### Calculated mean nearest-neighbour distance and transverse speed of sound for crystals that contain barium

I calculated the mean nearest-neighbour distance and transverse speed of sound of 11 crystals that contain barium with PET-OMat-S, using UPET, and collected the results in the following table.

```json
[
  {"crystal": "BaSr2Fe3O9", "structure": "P-3m1", "mean nearest-neighbour distance (Å)": 2.13, "transverse speed of sound (km/s)": 3.8},
  {"crystal": "BaGa4Ag3", "structure": "P4/mmm", "mean nearest-neighbour distance (Å)": 2.82, "transverse speed of sound (km/s)": 1.5},
  {"crystal": "Ba3SeS2", "structure": "P-3m1", "mean nearest-neighbour distance (Å)": 3.25, "transverse speed of sound (km/s)": 2.3},
  {"crystal": "Ba4Y2ScAlSe10", "structure": "Cm", "mean nearest-neighbour distance (Å)": 2.77, "transverse speed of sound (km/s)": 1.8},
  {"crystal": "Ba2NbFeO6", "structure": "P4/mmm", "mean nearest-neighbour distance (Å)": 2.18, "transverse speed of sound (km/s)": 3.8},
  {"crystal": "Ba2VBiO6", "structure": "I4/m", "mean nearest-neighbour distance (Å)": 2.15, "transverse speed of sound (km/s)": 2.5},
  {"crystal": "BaFeAgAs2", "structure": "I-4m2", "mean nearest-neighbour distance (Å)": 2.76, "transverse speed of sound (km/s)": 1.8},
  {"crystal": "BaGa2B2", "structure": "I4/mmm", "mean nearest-neighbour distance (Å)": 2.46, "transverse speed of sound (km/s)": 2.7},
  {"crystal": "BaCaLi2Sb2", "structure": "P-3m1", "mean nearest-neighbour distance (Å)": 3.03, "transverse speed of sound (km/s)": 2.5},
  {"crystal": "BaHfMn2O6", "structure": "R3", "mean nearest-neighbour distance (Å)": 2.09, "transverse speed of sound (km/s)": 2.8},
  {"crystal": "BaSnO3", "structure": "cubic perovskite", "mean nearest-neighbour distance (Å)": 2.27, "transverse speed of sound (km/s)": 3.6}
]
```

At the top end, the mean nearest-neighbour distance of Ba3SeS2 was 3.25 Å. At the bottom end was BaHfMn2O6, with a mean nearest-neighbour distance of 2.09 Å. Crystals with a larger mean nearest-neighbour distance tended to have a lower transverse speed of sound. The trend was broken by BaCaLi2Sb2 and BaFeAgAs2: although the mean nearest-neighbour distance of BaCaLi2Sb2 (3.03 Å) was larger than that of BaFeAgAs2 (2.76 Å), its transverse speed of sound (2.5 km/s) was higher than that of BaFeAgAs2 (1.8 km/s). Ba2NbFeO6 and BaHfMn2O6 likewise went against the tendency. In our results Ba2NbFeO6 showed the larger mean nearest-neighbour distance (2.18 Å versus 2.09 Å) together with a higher transverse speed of sound (3.8 km/s versus 2.8 km/s). For BaSr2Fe3O9 and BaHfMn2O6, the mean nearest-neighbour distance was nearly equal, 2.13 Å against 2.09 Å, yet the transverse speed of sound differed clearly, 3.8 km/s against 2.8 km/s.